# Calculated effective electron mass, volume per atom and band gap for crystals that contain aluminium

Calculations with r2SCAN in VASP 6.6.1 supplied the effective electron mass, volume per atom and band gap shown for the 9 crystals that contain aluminium in this table.

```
crystal              electron mass (mₑ)  volume per atom (Å³)  band gap (eV)
BaSrTaAlO6 (F-43m)                0.884                  12.3          4.093
Sc2Al2InN5 (C2/m)                 0.495                  10.4          1.883
YSc4Al4GaN10 (C2)                 0.467                  10.4          1.429
Y2Sc2AlInN6 (Cm)                  0.376                  12.3          1.241
AlIn2SbP2 (I-4m2)                 0.098                  26.5          0.800
Al2InSb2As (Cm)                   0.094                  28.8          0.973
AlGa2As3 (Pm)                     0.084                  22.8          1.333
Al3GaIn2Sb2As4 (Cm)               0.072                  26.7          0.979
Al2Ga2InAs5 (R3m)                 0.071                  23.9          0.718
```

A mean volume per atom of 11.0 Å³ is found for the 3 crystals that contain scandium, compared with 23.5 Å³ for all other entries. There is a broad tendency for the band gap to move opposite to the volume per atom, so that a larger volume per atom mostly comes with a smaller band gap. Among the crystals that break the pattern are BaSrTaAlO6 and YSc4Al4GaN10, where a larger volume per atom for BaSrTaAlO6 (12.3 Å³ against 10.4 Å³) goes with a larger band gap (4.093 eV against 1.429 eV).